This record gives calculated volume per atom and density for 7 elemental crystals. The calculations were run in VASP 6.6.1 with LAK.

| crystal | structure | volume per atom (Å³) | density (g/cm³) |
|---|---|---|---|
| Sb | bcc | 29.06 | 7.0 |
| In | I4/mmm | 29.04 | 6.6 |
| Sb | hcp | 28.93 | 7.0 |
| Zr | bcc | 24.60 | 6.2 |
| Se | Pm-3m | 23.42 | 5.6 |
| As | Pm-3m | 20.38 | 6.1 |
| Cu | fcc | 12.18 | 8.7 |

The density ranged from 5.6 g/cm³ for Se to 8.7 g/cm³ for Cu. The data showed no consistent trend between the density and the volume per atom. The conversion used was as follows. Mean atomic mass in u was divided by volume per atom in Å³, and the result was multiplied by 1.6605 to obtain density in g/cm³.